Computed density of states near the Fermi level and work function for selected films with (100) faces that contain nickel

The values in the table were not taken from experiment but calculated with r2SCAN+rVV10 in the unnamed plane-wave code: they gave the density of states near the Fermi level and work function of 7 films with (100) faces that contain nickel. The calculations started from structures that had been relaxed with r2SCAN.

| crystal | crystal structure | film | DOS within 0.2 eV of the Fermi level (states/eV per atom) | work function (eV) |
|---|---|---|---|---|
| Co2NiSi6(100) | I4/mmm | 7.5 Å | 0.5 | 5.2 |
| Ti2NiPtSi2(100) | Pmn2_1 | 3.7 Å | 0.7 | 4.5 |
| NbAl5Ni2(100) | I4/mmm | 3.9 Å | 0.5 | 4.5 |
| LaNi2P2(100) | I4/mmm | 4.0 Å | 0.6 | 3.5 |
| Y2Ni2Ge(100) | Immm | 8.2 Å | 0.7 | 3.5 |
| GaNiPdAs(100) | Pmn2_1 | 7.0 Å | 0.5 | 4.8 |
| InNiPdSb(100) | Pmn2_1 | 7.3 Å | 0.4 | 4.6 |

Crystals with a higher density of states near the Fermi level mostly had a smaller work function, though the tendency was not strict. This did not hold for Co2NiSi6(100) and InNiPdSb(100). Although the density of states near the Fermi level was higher for Co2NiSi6(100) (0.5 states/eV per atom) than for InNiPdSb(100) (0.4 states/eV per atom), the work function of Co2NiSi6(100) (5.2 eV) was larger than that of InNiPdSb(100) (4.6 eV).